## Debye temperature and bulk modulus across crystals of space group Pc

We calculated Debye temperature and bulk modulus for 12 crystals of space group Pc with SevenNet-0, using SevenNet 0.13.0. The table gives the results.

| crystal | elastic Debye temperature (K) | bulk modulus (GPa) |
|---|---|---|
| Li2Ga2S3O | 333.4 | 39 |
| Li2MgSnSe4 | 187.2 | 27 |
| Li2MgSnSe2S2 | 227.9 | 31 |
| SnSiO4 | 281.0 | 20 |
| ScTaO4 | 485.4 | 139 |
| Mg2SiSnN4 | 597.8 | 142 |
| Li2Ga2SO3 | 402.1 | 58 |
| Al3InO6 | 687.2 | 195 |
| HfTiSe4 | 217.4 | 64 |
| HfVO4 | 440.8 | 189 |
| HfCd2SiN4 | 361.5 | 131 |
| HfWO4 | 295.6 | 153 |

The bulk modulus ranges from 20 GPa for SnSiO4 to 195 GPa for Al3InO6. The Debye temperature and the bulk modulus largely follow each other: a higher Debye temperature usually comes with a higher bulk modulus.

Against this tendency, Li2Ga2SO3 has a higher Debye temperature than HfWO4 (402.1 K against 295.6 K) and still a lower bulk modulus (58 GPa against 153 GPa). The mean bulk modulus is 39 GPa for the 4 crystals that contain lithium and 129 GPa for the remainder.